## Calculated densities of crystals of space group P6/mmm

The following table lists 9 crystals of space group P6/mmm together with their densities, values that were obtained from PBE calculations carried out in VASP 6.6.1. Unlike the other columns, the mean atomic mass is not calculated but simply follows from the formula of each crystal.

<table>
<tr><th>crystal</th><th>density (g/cm³)</th><th>mean atomic mass (u)</th></tr>
<tr><td>NaMoH4</td><td>4.07</td><td>20.5</td></tr>
<tr><td>ZnBe4Se</td><td>4.07</td><td>30.1</td></tr>
<tr><td>ZrH</td><td>4.76</td><td>46.1</td></tr>
<tr><td>TaAl5</td><td>5.20</td><td>52.6</td></tr>
<tr><td>Rb3Zn2</td><td>1.69</td><td>77.4</td></tr>
<tr><td>Tl3HBr2</td><td>4.93</td><td>129.0</td></tr>
<tr><td>WI6</td><td>5.65</td><td>135.0</td></tr>
<tr><td>Pb4As</td><td>6.38</td><td>180.7</td></tr>
<tr><td>BaPb4</td><td>8.29</td><td>193.2</td></tr>
</table>

There is a general tendency for the mean atomic mass to increase along with the density: a higher density usually goes together with a higher mean atomic mass. An exception can be seen in ZrH compared with Rb3Zn2, since ZrH has a higher density (4.76 g/cm³ as opposed to 1.69 g/cm³) but a lower mean atomic mass (46.1 u as opposed to 77.4 u).

The atoms of Rb3Zn2 are heavier than those of ZrH, yet Rb3Zn2 is the less dense of the two. The explanation lies in the volume per atom, which amounts to 76.04 Å³ in Rb3Zn2 as against 16.10 Å³ in ZrH. Of all the crystals listed, BaPb4 shows the highest density (8.29 g/cm³), while the lowest density belongs to Rb3Zn2 (1.69 g/cm³).